# Calculated band gaps of crystals of space group R-3m

We consider 10 crystals of space group R-3m. Their band gaps, given in the table, are results of PBEsol calculations carried out in PySCF 2.15.1. The geometries were not optimized anew: they had been relaxed beforehand with PBE. Unlike the other columns, the mean atomic mass is not calculated but obtained from the formula of each crystal.

```
crystal	mean atomic mass (u)	band gap (eV)
Li7Ag2N3	26	0.61
AlP	29	0.64
K5BrCl4	42	4.29
SiGe3	61	0.19
Ge2SeS	64	0.00
AlAg	67	0.00
GeSn	96	0.00
Sb	122	0.00
Pb2SeS	131	0.20
Bi	209	0.00
```

A larger band gap is generally accompanied by a lower mean atomic mass in this table. One exception is Pb2SeS. Its band gap of 0.20 eV exceeds the 0.00 eV of Ge2SeS, while its mean atomic mass, at 131 u, is higher than that of Ge2SeS, at 64 u. It is well known that PBEsol tends to give band gaps smaller than those measured.